Mean nearest-neighbour distance, density and lattice parameter c of crystals of space group P321 that contain nitrogen

VASP was used with PBEsol to calculate mean nearest-neighbour distance, density and lattice parameter c. The calculations cover 10 crystals of space group P321 that contain nitrogen. The table below gives the results. The mean atomic mass is fixed by the composition. The calculations play no part in it.

| crystal | mean nearest-neighbour distance (Å) | mean atomic mass (u) | density (g/cm³) | c (Å) |
|---|---|---|---|---|
| TiNbN2 | 2.04 | 42.2 | 6.5 | 5.687 |
| NbVN2 | 2.00 | 43.0 | 7.0 | 5.559 |
| NbMoN2 | 2.04 | 54.2 | 8.2 | 5.728 |
| Co3Ni3N2 | 1.85 | 47.6 | 8.5 | 4.293 |
| Zr3Hf3C4N2 | 2.29 | 73.8 | 10.1 | 5.422 |
| TaVN2 | 2.00 | 65.0 | 10.5 | 5.571 |
| TaNbCN | 2.10 | 75.0 | 10.7 | 5.868 |
| Ta3NbV2N6 | 2.05 | 68.5 | 10.8 | 5.614 |
| Ta3Nb2VN6 | 2.03 | 72.0 | 10.9 | 5.749 |
| TaNbN2 | 2.07 | 75.5 | 11.2 | 5.782 |

As a rule, the mean nearest-neighbour distance is larger in crystals whose mean atomic mass is higher. Compare TaVN2 with TiNbN2. The mean atomic mass is 65.0 u for TaVN2 and 42.2 u for TiNbN2, so it is higher for TaVN2. The mean nearest-neighbour distance is 2.00 Å for TaVN2 and 2.04 Å for TiNbN2, which is smaller for TaVN2. For Zr3Hf3C4N2, the mean nearest-neighbour distance is 2.29 Å. No other crystal in the table reaches this value. At the other end, Co3Ni3N2 has the smallest mean nearest-neighbour distance, 1.85 Å. These calculations do not show whether all of the crystals can be made. Some of them exist only on paper.